This table collects 6 crystals of space group P-3m1 together with their effective electron mass and band gap. The values come from calculations with revPBE, run in FLEUR. Keep in mind that the structures were first relaxed with PBE, and only then were the values calculated with another method.

```
crystal    electron mass (mₑ)  band gap (eV)
LaYAl2O6                0.406          3.523
AlInCu2O4               0.528          0.628
LuYAl2O6                0.389          3.582
ScInCu2O4               0.492          0.658
NaAu3Se2                0.240          0.929
GaInCu2O4               0.455          0.340
```

Of all the crystals in the table, AlInCu2O4 has the largest effective electron mass, 0.528 mₑ, and NaAu3Se2 has the smallest, 0.240 mₑ. Crystals with a larger effective electron mass mostly have a smaller band gap.

LaYAl2O6 and NaAu3Se2 go against this. With 0.406 mₑ, LaYAl2O6 has the larger effective electron mass (for NaAu3Se2 it is 0.240 mₑ), but the band gap of LaYAl2O6, 3.523 eV, is larger than that of NaAu3Se2, 0.929 eV. We can split the table into two groups: 3 crystals that contain indium, with a mean effective electron mass of 0.492 mₑ, and the rest, with a mean of 0.345 mₑ.

Expect the revPBE band gaps to be somewhat smaller than measured band gaps.